**Crystals that contain tellurium: elastic constant C12 and volume per atom**

I computed elastic constant C12 and volume per atom for 9 crystals that contain tellurium with rVV10, using the unnamed plane-wave code. The results are in the table.

<table>
<tr><th>crystal</th><th>C12 (GPa)</th><th>volume per atom (Å³)</th></tr>
<tr><td>Hf3Te5Se (R3)</td><td>15.25</td><td>30.6</td></tr>
<tr><td>AsTeI (P3m1)</td><td>18.30</td><td>32.9</td></tr>
<tr><td>PdTe2 (Pa-3)</td><td>55.33</td><td>25.9</td></tr>
<tr><td>Hf3TiTe8 (R-3m)</td><td>16.67</td><td>31.4</td></tr>
<tr><td>NbTeSe (P-3m1)</td><td>25.49</td><td>25.4</td></tr>
<tr><td>TaWTe4 (P-3m1)</td><td>31.32</td><td>27.4</td></tr>
<tr><td>Ga2TeSe2 (R-3m)</td><td>41.08</td><td>24.8</td></tr>
<tr><td>Bi2Te2Se (R-3m)</td><td>20.04</td><td>34.0</td></tr>
<tr><td>Mo2Te3Se (P3m1)</td><td>32.54</td><td>25.2</td></tr>
</table>

A higher elastic constant C12 tends to go with a smaller volume per atom, though not in every case. Bi2Te2Se and Hf3Te5Se go against this. Bi2Te2Se has the higher elastic constant C12 (20.04 GPa against 15.25 GPa), yet its volume per atom is larger: 34.0 Å³ against 30.6 Å³. I also find PdTe2 and Mo2Te3Se out of line. With 55.33 GPa for PdTe2 and 32.54 GPa for Mo2Te3Se, PdTe2 has the higher elastic constant C12. Its volume per atom, 25.9 Å³, is still larger than that of Mo2Te3Se, 25.2 Å³. The elastic constant C12 ranges from 15.25 GPa for Hf3Te5Se to 55.33 GPa for PdTe2.